# Calculated formation energy and mean nearest-neighbour distance of crystals that contain titanium

We look at 12 crystals that contain titanium. The table gives their formation energy and mean nearest-neighbour distance. The values were calculated in VASP with PBEsol.

| crystal | formation energy (eV/atom) | mean nearest-neighbour distance (Å) |
|---|---|---|
| HfTiSi (R3m) | −0.232 | 2.49 |
| TiCo2Sn (Heusler) | −0.428 | 2.60 |
| TiPtMo6 (Pm-3) | −0.123 | 2.54 |
| TiNbV2Si4 (Pmm2) | −0.442 | 2.55 |
| ZrHfTiSnO8 (C222) | −2.982 | 2.01 |
| BaSrHfTiO6 (Pmmm) | −3.352 | 2.16 |
| Ti2Cr2CuAgS8 (Imm2) | −0.897 | 2.32 |
| Hf2Ti5N7 (C2/m) | −1.936 | 2.12 |
| Ti2AlC (R-3m) | −0.716 | 2.29 |
| HfTi2MoSi4 (Pmm2) | −0.476 | 2.57 |
| TiWN2 (P-3m1) | −1.123 | 2.14 |
| SrSc2TiO6 (R32) | −3.183 | 1.96 |

Crystals with a larger mean nearest-neighbour distance mostly have a higher formation energy as well. The trend has exceptions. One is HfTi2MoSi4. Its mean nearest-neighbour distance is 2.57 Å, above the 2.49 Å of HfTiSi. But its formation energy, −0.476 eV/atom, is lower than the −0.232 eV/atom of HfTiSi. BaSrHfTiO6 and TiWN2 have nearly the same mean nearest-neighbour distance, 2.16 Å and 2.14 Å. Their formation energy differs clearly: −3.352 eV/atom against −1.123 eV/atom.